Crystals that contain oxygen: mean nearest-neighbour distance and band gap

For 12 crystals that contain oxygen we calculated the mean nearest-neighbour distance and band gap with PBEsol in VASP 6.6.1, and the table collects those values.

```
crystal	mean nearest-neighbour distance (Å)	band gap (eV)
TaPb2BiO6 (P4/mmm)	2.224	0.0
TiFeO3 (R3c)	1.922	0.0
Hf2TiMoO8 (P-42m)	1.959	0.0
Nd2HgSiO6 (P4/mmm)	2.032	0.0
MgCdSn4O6 (P3m1)	2.178	0.0
NaZr2GaO6 (P4/mmm)	2.194	0.0
TiSi3O8 (P2/m)	1.800	1.2
KAgSiO3 (C2/c)	1.888	1.6
Sr4Se3O (Pm-3m)	3.011	1.8
Lu2MgO4 (I4/mmm)	1.996	3.2
LaYGa2O6 (R32)	2.035	3.8
NaLiTaNbO6 (C2)	1.991	3.9
```

For mean nearest-neighbour distance, the two ends are Sr4Se3O at 3.011 Å and TiSi3O8 at 1.800 Å. So here the mean nearest-neighbour distance doesn't follow the band gap in any obvious way.